For 11 crystals that contain scandium, the elastic constant C11 and density were calculated with PBEsol using Quantum ESPRESSO, and the results are collected in the table below.

| crystal | C11 (GPa) | density (g/cm³) |
|---|---|---|
| ScAuTe2 (R-3m) | 41.69 | 6.6 |
| Sc2InN3 (I-4m2) | 230.57 | 4.7 |
| Sc3InN (Pm-3m) | 235.07 | 5.1 |
| Sc2AlInN4 (P3m1) | 240.92 | 4.4 |
| ScAsO4 (I4_1/amd) | 252.88 | 4.4 |
| ScInO3 (cubic perovskite) | 262.69 | 5.4 |
| ScAlN2 (R3m) | 276.98 | 3.4 |
| ScPO4 (I4_1/amd) | 288.09 | 3.7 |
| ScPt2 (cubic Laves) | 294.67 | 14.2 |
| Sc3InN4 (I4/mmm) | 370.22 | 5.5 |
| ScB2 (P6/mmm) | 513.40 | 3.7 |

Of the crystals listed, ScB2 has the highest elastic constant C11 (513.40 GPa) and ScAuTe2 the lowest (41.69 GPa). The density does not appear to follow the elastic constant C11 in any consistent way here.